Table of maximum zone-centre phonon frequency without LO shift, density and minimum optical phonon frequency for crystals that contain thorium

Listed below are 13 crystals that contain thorium with their maximum zone-centre phonon frequency without LO shift, density and minimum optical phonon frequency. All values were computed with PBEsol using the unnamed code.

```json
[
  {"crystal": "ThAl8Fe4", "structure": "I4/mmm", "max. phonon at Γ, no LO shift (cm⁻¹)": 365.0, "density (g/cm³)": 5.9, "min. optical phonon at Γ (cm⁻¹)": 107.0},
  {"crystal": "ThCN", "structure": "C2/m", "max. phonon at Γ, no LO shift (cm⁻¹)": 1840.2, "density (g/cm³)": 8.7, "min. optical phonon at Γ (cm⁻¹)": 93.7},
  {"crystal": "Th2SN2", "structure": "I4/mmm", "max. phonon at Γ, no LO shift (cm⁻¹)": 585.9, "density (g/cm³)": 9.2, "min. optical phonon at Γ (cm⁻¹)": 57.6},
  {"crystal": "ThTc2Si2", "structure": "I4/mmm", "max. phonon at Γ, no LO shift (cm⁻¹)": 383.6, "density (g/cm³)": 9.3, "min. optical phonon at Γ (cm⁻¹)": 94.7},
  {"crystal": "ThGa2", "structure": "I4_1/amd", "max. phonon at Γ, no LO shift (cm⁻¹)": 268.6, "density (g/cm³)": 9.5, "min. optical phonon at Γ (cm⁻¹)": 55.3},
  {"crystal": "ThPd2Si2", "structure": "I4/mmm", "max. phonon at Γ, no LO shift (cm⁻¹)": 422.1, "density (g/cm³)": 9.5, "min. optical phonon at Γ (cm⁻¹)": 95.2},
  {"crystal": "ThRu2Sn2", "structure": "I4/mmm", "max. phonon at Γ, no LO shift (cm⁻¹)": 262.6, "density (g/cm³)": 10.6, "min. optical phonon at Γ (cm⁻¹)": 36.9},
  {"crystal": "ThBiSe", "structure": "P4/nmm", "max. phonon at Γ, no LO shift (cm⁻¹)": 158.4, "density (g/cm³)": 10.6, "min. optical phonon at Γ (cm⁻¹)": 53.1},
  {"crystal": "ThNi2", "structure": "P6/mmm", "max. phonon at Γ, no LO shift (cm⁻¹)": 243.1, "density (g/cm³)": 11.0, "min. optical phonon at Γ (cm⁻¹)": 96.6},
  {"crystal": "Th2Ge", "structure": "I4/mcm", "max. phonon at Γ, no LO shift (cm⁻¹)": 172.7, "density (g/cm³)": 11.1, "min. optical phonon at Γ (cm⁻¹)": 53.0},
  {"crystal": "Th2Au", "structure": "I4/mcm", "max. phonon at Γ, no LO shift (cm⁻¹)": 127.8, "density (g/cm³)": 13.7, "min. optical phonon at Γ (cm⁻¹)": 42.5},
  {"crystal": "ThOs2B2", "structure": "Fddd", "max. phonon at Γ, no LO shift (cm⁻¹)": 820.9, "density (g/cm³)": 14.2, "min. optical phonon at Γ (cm⁻¹)": 55.4},
  {"crystal": "ThPt2", "structure": "cubic Laves", "max. phonon at Γ, no LO shift (cm⁻¹)": 220.6, "density (g/cm³)": 17.9, "min. optical phonon at Γ (cm⁻¹)": 29.5}
]
```

The density is highest for ThPt2 and lowest for ThAl8Fe4, at 17.9 g/cm³ and 5.9 g/cm³ respectively. Crystals with a higher density tend to have a lower minimum optical phonon frequency.

An exception is ThOs2B2: its density is higher than that of ThRu2Sn2 (14.2 g/cm³ against 10.6 g/cm³), yet its minimum optical phonon frequency is higher (55.4 cm⁻¹ against 36.9 cm⁻¹). Although Th2SN2 and ThTc2Si2 nearly agree in density, at 9.2 g/cm³ and 9.3 g/cm³, their values of minimum optical phonon frequency are distinct: 57.6 cm⁻¹ and 94.7 cm⁻¹.